Results for films with (111) faces: surface energy and mean nearest-neighbour distance

Using MACE-MPA-0 in MACE 0.3.16, we obtain the surface energy and mean nearest-neighbour distance of 6 films with (111) faces. The table below lists the results.

```
crystal     crystal structure    film  surface energy (J/m²)  mean nearest-neighbour distance (Å)
K2S(111)         antifluorite  17.0 Å                    0.2                                 3.24
Li3As(111)         Cu3Au type   6.8 Å                    0.5                                 2.71
Au(111)                   fcc   7.1 Å                    0.7                                 2.95
La3Ga(111)         Cu3Au type  11.4 Å                    0.7                                 3.23
Cu2O(111)               Pn-3m  12.1 Å                    0.8                                 1.86
W(111)                    bcc  14.6 Å                    4.0                                 2.68
```

W(111) has the highest surface energy in the table, 4.0 J/m², and K2S(111) has the lowest, 0.2 J/m². On the whole, the mean nearest-neighbour distance falls as the surface energy rises, with some exceptions. La3Ga(111) and Li3As(111) go against this tendency: La3Ga(111) has the higher surface energy (0.7 J/m² against 0.5 J/m²), yet its mean nearest-neighbour distance is larger (3.23 Å against 2.71 Å).